### Single layers that contain selenium: computed mean nearest-neighbour distance and energy above the bulk

Calculated values of the mean nearest-neighbour distance and energy above the bulk are reported for 9 single layers that contain selenium. All calculations were performed with UPET 0.3.1 at the PET-MAD-S 1.6+D3(BJ) level.

\begin{tabular}{lrr}
\hline
crystal & mean nearest-neighbour distance (Å) & energy above the bulk (J/m²) \\
\hline
Ga6TeSe3S2 & 2.4295 & 0.30 \\
WMoSe2S2 & 2.4463 & 0.45 \\
AlSe & 2.4466 & 0.26 \\
W2SnSe2S4 & 2.4616 & 0.40 \\
Ga2In4Se5S & 2.5157 & 0.30 \\
Mo5Te2Se8 & 2.5480 & 0.44 \\
Ga3In3Te2Se4 & 2.5514 & 0.28 \\
Zr2HfSe6 & 2.6729 & 0.34 \\
ScSb3Te4Se2 & 2.8070 & 0.35 \\
\hline
\end{tabular}

For the crystals considered here, energy above the bulk and mean nearest-neighbour distance vary largely independently of each other. The largest mean nearest-neighbour distance is found for ScSb3Te4Se2 (2.8070 Å), the smallest for Ga6TeSe3S2 (2.4295 Å).